## Values of maximum atomic spin moment and maximum gap near the Fermi level in point defects in crystals that contain yttrium

Using the unnamed code and r2SCAN, we obtained the maximum atomic spin moment and maximum gap near the Fermi level of 9 point defects in crystals that contain yttrium, listed in the table that follows.

```
crystal,crystal structure,defect,max. spin moment of an atom (μB),max. gap near the Fermi level (eV)
Y2Si2O7,C2/m,25% Ga,0.466,4.95
YTaO4,P2/c,"Sn-doped, cell of 24 atoms",0.284,4.50
LaYO3,R32,"Ba-doped, cell of 30 atoms",0.144,4.38
LaYTa2O8,C2,"Y-on-Ta antisite (site 1 of 2), cell of 24 atoms",0.641,4.08
Y2CN2O2,P6_3/mmc,"Al-doped, cell of 42 atoms",0.149,2.96
LuYTa2O8,C2,"middle pair of N dopants, cell of 24 atoms",1.278,2.24
YBi2BrO4,P4/mmm,"S-doped, cell of 32 atoms",0.658,1.35
Y2Ti2O7,Fd-3m,"P-doped, cell of 44 atoms",0.371,1.09
YGaO3,P6_3cm,"P-doped, cell of 30 atoms",0.304,0.82
```

Y2Si2O7 with 25% Ga has the largest maximum gap near the Fermi level in the table, at 4.95 eV, and P-doped YGaO3 has the smallest maximum gap near the Fermi level, at 0.82 eV. In this table, the maximum atomic spin moment shows no clear dependence on the maximum gap near the Fermi level.